Below are band gap and ionisation energy for 10 films that contain zinc. The values come from HSE06@PBE calculations run in GPAW 26.7.0. Geometries were taken from PBE relaxations done before these calculations.

```
crystal           crystal structure                   film  band gap (eV)  ionisation energy (eV)
ZnCdHgTe3(010)                   Cm                  4.6 Å          2.437                   5.749
ZnSiN2(11-20)                  P3m1                  7.7 Å          2.459                   6.204
MgZn4S5(11-20)                    –  8 Å, S at the surface          3.742                   6.996
Zn2CdTe3(11-20)                P3m1                  6.7 Å          2.347                   5.767
Mg2ZnO3(010)                   C2/m                  4.5 Å          2.485                   6.299
ZnBe3TeSe2S(010)                 Cm                 15.2 Å          2.516                   6.196
Zn3Te2S(010)                     Cm                 12.6 Å          2.213                   5.760
Zn3Be3Se2S4(010)                 Cm                  5.6 Å          3.337                   6.914
MgZnF4(100)                    Cmmm                  6.7 Å          6.646                  11.036
ZnCdHgS3(11-20)                P3m1                  8.2 Å          2.300                   6.583
```

MgZnF4(100) has the largest band gap in the table, 6.646 eV. Zn3Te2S(010) has the smallest, 2.213 eV. Crystals with a higher ionisation energy mostly have a larger band gap as well.

The tendency does not always hold. For ZnCdHgS3(11-20), the ionisation energy is higher than for ZnBe3TeSe2S(010) (6.583 eV against 6.196 eV), and still its band gap is smaller (2.300 eV against 2.516 eV). Mean band gap: 4.291 eV for the 3 crystals that contain magnesium, 2.516 eV for the others.